**Table of maximum zone-centre phonon frequency without LO shift, minimum optical phonon frequency and density for crystals that contain iridium**

Below are calculated maximum zone-centre phonon frequency without LO shift, minimum optical phonon frequency and density for 9 crystals that contain iridium. Method: GFN1-xTB, program: tblite 0.8.0.

| crystal | structure | max. phonon at Γ, no LO shift (cm⁻¹) | min. optical phonon at Γ (cm⁻¹) | density (g/cm³) |
|---|---|---|---|---|
| IrRu3O8 | Cmmm | 562.3 | 140.4 | 8.00 |
| IrRu3O8 | C2/m | 557.5 | 137.6 | 8.00 |
| Co3IrSi4 | R3 | 388.0 | 124.6 | 8.09 |
| IrRu3O8 | P2/m | 585.9 | 105.0 | 7.99 |
| TiIr7 | Fm-3m | 172.2 | 84.2 | 19.34 |
| Ir7Sb | Fm-3m | 220.7 | 72.7 | 21.51 |
| AlIr7 | Fm-3m | 270.6 | 72.6 | 19.87 |
| Ir7W | Fm-3m | 142.6 | 62.2 | 20.80 |
| NiIr11 | P-6m2 | 124.4 | 10.3 | 19.83 |

Of all the crystals here, NiIr11 has the lowest maximum zone-centre phonon frequency without LO shift, 124.4 cm⁻¹, and IrRu3O8 (P2/m) the highest, 585.9 cm⁻¹. On the whole, maximum zone-centre phonon frequency without LO shift goes up with minimum optical phonon frequency: where the minimum optical phonon frequency is higher, the maximum zone-centre phonon frequency without LO shift tends to be higher too. This does not hold for IrRu3O8 (C2/m) and IrRu3O8 (P2/m), though: the minimum optical phonon frequency of IrRu3O8 (C2/m) is higher (137.6 cm⁻¹ compared with 105.0 cm⁻¹), yet its maximum zone-centre phonon frequency without LO shift is lower than that of IrRu3O8 (P2/m) (557.5 cm⁻¹ compared with 585.9 cm⁻¹). For the 3 crystals that contain oxygen, the maximum zone-centre phonon frequency without LO shift averages 568.6 cm⁻¹. The others average 219.8 cm⁻¹.